## Results for crystals of space group Cmmm: lattice parameter b, lattice parameter c and density

For 9 crystals of space group Cmmm, we calculated the lattice parameter b, lattice parameter c and density with PBEsol+U, using Quantum ESPRESSO 7.5. The results are collected in the following table.

| crystal | b (Å) | c (Å) | density (g/cm³) |
|---|---|---|---|
| MgZnO2 | 7.807 | 3.28 | 4.1 |
| TiSiO4 | 6.290 | 2.80 | 4.2 |
| SiGeO4 | 6.133 | 2.78 | 5.3 |
| TiGeO4 | 6.425 | 2.92 | 5.1 |
| ZrTiO4 | 6.705 | 3.12 | 4.8 |
| ZrSiO4 | 6.548 | 2.96 | 4.9 |
| ZnCdO2 | 8.721 | 3.38 | 6.0 |
| HfSiO4 | 6.514 | 2.95 | 7.4 |
| SnSiO4 | 6.435 | 2.95 | 5.9 |

On the whole, a larger lattice parameter b tends to come with a larger lattice parameter c.